## Crystals that contain sulfur: shear modulus, band gap and transverse speed of sound

In the following table I have gathered the shear modulus, band gap and transverse speed of sound of 15 crystals that contain sulfur, which were obtained from PBEsol calculations carried out in SIESTA.

| crystal | structure | shear modulus (GPa) | band gap (eV) | transverse speed of sound (km/s) |
|---|---|---|---|---|
| GeSnS4 | I-4 | 10.9 | 1.8 | 1.77 |
| MgCd2SeS2 | P3m1 | 15.8 | 1.1 | 1.93 |
| InCdPS | R3m | 25.1 | 0.8 | 2.29 |
| Zn4TeS3 | P3m1 | 25.4 | 0.3 | 2.34 |
| Y2ZnS4 | spinel | 26.5 | 0.5 | 2.62 |
| BaS | rock salt | 26.9 | 2.2 | 2.48 |
| Sn3Se2S | Immm | 30.0 | 0.0 | 2.27 |
| Cd2SnS3 | P-3m1 | 32.9 | 0.0 | 2.39 |
| Ga2SiS | I-42d | 35.1 | 1.3 | 3.03 |
| Cd2SeS | P4/mmm | 36.1 | 0.0 | 2.35 |
| Ge3Se2S | Immm | 50.5 | 0.0 | 3.09 |
| SnPbSO2 | P4/mmm | 57.3 | 0.0 | 2.77 |
| ScS | NiAs type | 67.9 | 0.0 | 4.30 |
| Hf2SN2 | P6_3/mmc | 78.4 | 0.7 | 2.81 |
| ZrS | NiAs type | 90.8 | 0.0 | 3.90 |

Crystals with a higher shear modulus tend to have a higher transverse speed of sound as well, although this is a general tendency and not a strict rule. Not all crystals fit this pattern, as the case of Cd2SeS and Y2ZnS4 shows: the shear modulus of Cd2SeS is higher (36.1 GPa against 26.5 GPa), while its transverse speed of sound is lower (2.35 km/s against 2.62 km/s).

Among the 4 crystals that contain cadmium, the transverse speed of sound averages 2.24 km/s, whereas the other crystals average 2.85 km/s. Of all the crystals in the table, ScS has the highest transverse speed of sound at 4.30 km/s, while GeSnS4 has the lowest transverse speed of sound at 1.77 km/s. It should be kept in mind that calculations of this kind do not show whether all of these crystals can actually be made, and some of them exist only on paper.